# Results for crystals of space group Cmmm that contain palladium: mean nearest-neighbour distance and net spin moment per atom

Collected below are the mean nearest-neighbour distance and net spin moment per atom of 14 crystals of space group Cmmm that contain palladium, obtained from PBEsol calculations carried out with VASP.

| crystal | mean nearest-neighbour distance (Å) | net moment per atom (μB) |
|---|---|---|
| Mn2FePd3 | 2.64 | 1.94 |
| Fe4Co5Pd | 2.40 | 1.93 |
| Fe2Ni2PdPt3 | 2.62 | 1.15 |
| MnCo2Pd5 | 2.66 | 1.14 |
| Co2NiPd | 2.51 | 1.13 |
| CoPd | 2.52 | 1.08 |
| FePd3 | 2.70 | 1.02 |
| Fe2Ni9Pd | 2.45 | 0.95 |
| CoNiPd2 | 2.59 | 0.82 |
| MnPd5 | 2.71 | 0.81 |
| MnNi2Pd2Pt3 | 2.66 | 0.65 |
| MnPd7 | 2.71 | 0.60 |
| Ni2PdPt | 2.60 | 0.51 |
| MnPdF4 | 2.04 | 0.50 |

In this set, knowing the net spin moment per atom of a crystal says little about its mean nearest-neighbour distance.